Log entry, silicon-doped crystals that contain germanium: distance to the site's neighbours and gap between filled and empty levels

This table holds the distance to the site's neighbours and gap between filled and empty levels for 10 silicon-doped crystals that contain germanium. None of it is measured: the numbers were computed with PBEsol, using the unnamed code.

```
crystal     crystal structure                      defect  mean distance to neighbours (Å)  gap between filled and empty levels (eV)
Ge                   P6_3/mmc  Si-doped, cell of 32 atoms                             2.42                                      0.00
ZnGeP2                  I-42d  Si-doped, cell of 32 atoms                             2.37                                      0.00
Ge2SnN4                  Imma  Si-doped, cell of 28 atoms                             2.11                                      0.00
Zn2GeSnAs4                I-4  Si-doped, cell of 40 atoms                             2.39                                      0.14
Cu2HgGeS4              Pmn2_1  Si-doped, cell of 32 atoms                             2.16                                      0.19
ZnGeN2                 Pna2_1  Si-doped, cell of 32 atoms                             2.26                                      0.29
CuIrGeS4                 Imma  Si-doped, cell of 28 atoms                             2.33                                      0.66
Ge3N4                    P31c  Si-doped, cell of 28 atoms                             1.75                                      2.33
CaGe2O5                  Pbam  Si-doped, cell of 32 atoms                             1.76                                      3.02
ZrHfGe2O8                 I-4  Si-doped, cell of 24 atoms                             1.67                                      4.09
```

Where the gap between filled and empty levels is larger, the distance to the site's neighbours is usually smaller. For Si-doped CuIrGeS4 and Si-doped Ge2SnN4 the rule breaks down. The gap between filled and empty levels is 0.66 eV for Si-doped CuIrGeS4 and 0.00 eV for Si-doped Ge2SnN4, while the distance to the site's neighbours is 2.33 Å for Si-doped CuIrGeS4 and 2.11 Å for Si-doped Ge2SnN4, so the distance to the site's neighbours of Si-doped CuIrGeS4 is larger. Averaged over the 3 crystals that contain zinc, the gap between filled and empty levels is 0.14 eV, compared with 1.47 eV for the remaining ones.